**Crystals of space group P6_3/mmc: calculated effective electron mass and band gap**

For 7 crystals of space group P6_3/mmc, we calculated the effective electron mass and band gap with r2SCAN, using GPAW 26.7.0, and collect the results in the following table. The crystal structures used here had been relaxed beforehand with PBEsol.

```
crystal	electron mass (mₑ)	band gap (eV)
GaCuO2	0.5	1.3
AlInS3	0.2	1.8
CuScO2	1.0	2.6
CsInO2	0.3	2.8
AlInO3	0.3	3.0
LuAlO3	0.4	4.2
YAlO3	0.4	4.4
```

Of all entries, CuScO2 shows the largest effective electron mass, at 1.0 mₑ, while AlInS3 shows the smallest effective electron mass, at 0.2 mₑ. No clear trend links the band gap to the effective electron mass in this table. Averaged over the 3 crystals that contain indium, the effective electron mass is 0.3 mₑ. For the others, the mean is 0.6 mₑ.